Crystals that contain beryllium: volume per atom and band gap

Calculated values (r2SCAN, VASP) of the volume per atom and band gap for 9 crystals that contain beryllium follow. No calculation lies behind the mean atomic mass. The formula fixes it.

```
crystal         structure  mean atomic mass (u)  volume per atom (Å³)  band gap (eV)
BeTe             P6_3/mmc                 68.31                  28.6            3.0
BeNiAg3  cubic perovskite                 78.26                  20.3            0.0
BeTe            rock salt                 68.31                  19.3            0.0
BeS              P6_3/mmc                 20.54                  18.1            4.5
Be2Sn        antifluorite                 45.58                  16.3            0.0
Be2Ge        antifluorite                 30.22                  12.8            0.0
Be2Si        antifluorite                 15.37                  12.3            0.0
BeH2O2         P2_12_12_1                  8.61                   7.2            6.3
Be2C         antifluorite                 10.01                   6.8            1.7
```

The largest volume per atom in the table belongs to BeTe (P6_3/mmc) (28.6 Å³), the smallest to Be2C (6.8 Å³). As a rule, a higher mean atomic mass goes with a larger volume per atom, though not in every case. BeNiAg3 goes against this: its mean atomic mass is higher than that of BeTe (P6_3/mmc) (78.26 u against 68.31 u), yet its volume per atom is smaller (20.3 Å³ against 28.6 Å³). Replacing one element by the next one down its group raises the volume per atom each time: Be2C 6.8 Å³, Be2Si 12.3 Å³, Be2Ge 12.8 Å³, Be2Sn 16.3 Å³.